The table below gives the outward shift of the neighbours, defect formation energy and maximum shift of a host atom of 20 oxygen vacancies, calculated with SevenNet-l3i5+D3(BJ) in SevenNet.

| crystal | crystal structure | defect | mean outward shift of neighbours (Å) | defect formation energy (eV) | max. shift of a host atom (Å) |
|---|---|---|---|---|---|
| ZrHf3O8 | Pmmm | O vacancy (site 1 of 4), cell of 23 atoms | 0.00 | 7.01 | 0.053 |
| LaYO3 | P3m1 | O vacancy (3-fold site), cell of 29 atoms | 0.05 | 6.68 | 0.415 |
| ZrHf2GeO8 | I-42m | O vacancy (3-fold site), cell of 23 atoms | 0.00 | 6.43 | 0.118 |
| ZrHf2TiO8 | P-42m | O vacancy (4-fold site), cell of 23 atoms | -0.14 | 6.04 | 0.136 |
| Y2Si2O7 | C2/m | O vacancy (site 2 of 3), cell of 32 atoms | -0.31 | 6.02 | 0.309 |
| Ti3Zn2O8 | R-3m | O vacancy (4-fold site), cell of 25 atoms | -0.04 | 5.95 | 0.326 |
| Ba2HfTiO6 | Pmm2 | O vacancy (site 2 of 5), cell of 39 atoms | 0.15 | 5.75 | 0.257 |
| Ba2TaAlO6 | P4/mmm | O vacancy (next to 1 Al and 1 Ta), cell of 39 atoms | 0.21 | 5.48 | 0.235 |
| In2Si2O7 | C2/m | O vacancy (site 2 of 3), cell of 32 atoms | -0.38 | 5.44 | 0.379 |
| ScNbPb2O6 | Amm2 | O vacancy (next to 1 Nb), cell of 29 atoms | 0.33 | 4.71 | 0.608 |
| KCaCO3F | P-6m2 | O vacancy, cell of 27 atoms | -0.21 | 4.52 | 0.206 |
| SiSn3O8 | Cmmm | O vacancy (next to 3 Sn), cell of 23 atoms | -0.16 | 4.42 | 0.279 |
| NbAlPb2O6 | P4/mmm | O vacancy (next to 2 Al), cell of 29 atoms | 0.27 | 4.31 | 0.278 |
| MgZn4O5 | Cm | O vacancy (site 1 of 5), cell of 29 atoms | -0.24 | 4.05 | 0.250 |
| ZrHfTiGeO8 | I-4 | O vacancy (next to 1 Ge), cell of 23 atoms | -0.32 | 3.86 | 0.319 |
| ZnH2O2 | – | O vacancy, sheet, cell of 34 atoms | -1.10 | 3.57 | 1.098 |
| Bi2SeO5 | Aem2 | O vacancy (site 5 of 6), cell of 31 atoms | -0.22 | 2.31 | 0.323 |
| BiAsO4 | I4_1/a | O vacancy, cell of 23 atoms | -0.22 | 1.95 | 0.232 |
| Li2O | antifluorite | O vacancy, cell of 47 atoms | 0.12 | 1.73 | 0.120 |
| Al2AsPO8 | P222 | O vacancy (next to 1 Al and 1 As), cell of 23 atoms | 0.63 | 0.39 | 1.556 |

The outward shift of the neighbours does not follow the defect formation energy in any clear way here. The largest outward shift of the neighbours belongs to the O vacancy in Al2AsPO8 (0.63 Å), and the smallest outward shift of the neighbours to the O vacancy in ZnH2O2 (-1.10 Å). I have treated the defects as neutral, and the energies are stated relative to the pure elements, with which atoms are exchanged.